## Calculated minimum direct gaps of crystals that contain indium

The following table gives calculated values of minimum direct gaps for 12 crystals that contain indium. The calculations were carried out in SIESTA 5.4.2 at the WC level. The crystal structures were taken from an earlier relaxation with PBE. The mean atomic mass in the table is not a result of the calculations but follows directly from the chemical formula.

| crystal | structure | mean atomic mass (u) | minimum direct gap (eV) |
|---|---|---|---|
| In6AsP5 | Cm | 77 | 0.2 |
| GaInAsP | P-4m2 | 73 | 0.2 |
| Ba2TaInO6 | P4/mmm | 67 | 1.9 |
| AlIn5P6 | P-4m2 | 66 | 0.8 |
| AlInAsP | P-4m2 | 62 | 0.8 |
| Sr2InSbN4 | C2/m | 58 | 0.5 |
| Ba2NbInO6 | P4/mmm | 58 | 1.3 |
| In2WO6 | P4_2/mnm | 57 | 1.2 |
| In2O3 | C2/m | 56 | 0.6 |
| Al3In3AsP5 | Pmm2 | 55 | 1.3 |
| ScInO3 | R3c | 42 | 2.6 |
| Al3InO6 | R3 | 29 | 3.5 |

The mean atomic mass and the minimum direct gap broadly move in opposite directions, so that crystals whose mean atomic mass is higher usually have a smaller minimum direct gap. One pair that departs from this trend is Ba2TaInO6 and In2O3. Although the mean atomic mass of Ba2TaInO6 is higher (67 u compared with 56 u), its minimum direct gap of 1.9 eV is larger than the 0.6 eV found for In2O3. For the 6 crystals that contain oxygen, the mean minimum direct gap is 1.9 eV, and for all other crystals in the table it is 0.6 eV.